**Silicon vacancies and their maximum shift of a host atom, outward shift of the neighbours and maximum gap near the Fermi level**

The table below lists the maximum shift of a host atom, outward shift of the neighbours and maximum gap near the Fermi level of 6 silicon vacancies, calculated with PBEsol in GPAW.

\begin{tabular}{lrrrrr}
\hline
crystal & crystal structure & defect & max. shift of a host atom (Å) & mean outward shift of neighbours (Å) & max. gap near the Fermi level (eV) \\
\hline
SiC & wurtzite & Si vacancy, cell of 35 atoms & 0.190 & 0.18 & 1.55 \\
NbInSi2O8 & I-4m2 & Si vacancy (site 2 of 2), cell of 35 atoms & 0.196 & 0.08 & 2.61 \\
Si3Ge3N8 & P31c & Si vacancy, cell of 27 atoms & 0.307 & 0.11 & 2.35 \\
Si5Ge & Pm & Si vacancy (site 10 of 10), cell of 23 atoms & 0.817 & 0.18 & 0.35 \\
Si7Ge & R3m & Si vacancy (site 4 of 7), cell of 31 atoms & 0.835 & 0.18 & 0.26 \\
Si3Ge & R3m & Si vacancy (next to 4 Si), +1.5\% biaxial strain in the (0001) plane, cell of 27 atoms & 2.108 & -0.57 & 0.37 \\
\hline
\end{tabular}

Start with the extremes: the maximum gap near the Fermi level is largest for the Si vacancy in NbInSi2O8, at 2.61 eV, and smallest for the Si vacancy in Si7Ge, at 0.26 eV. Where the maximum shift of a host atom is larger, the maximum gap near the Fermi level is usually smaller. Not every pair follows this. For the Si vacancy in NbInSi2O8 and the Si vacancy in SiC the maximum shift of a host atom is 0.196 Å and 0.190 Å, and the maximum gap near the Fermi level is 2.61 eV and 1.55 eV, so the Si vacancy in NbInSi2O8 has the larger maximum shift of a host atom but the larger maximum gap near the Fermi level.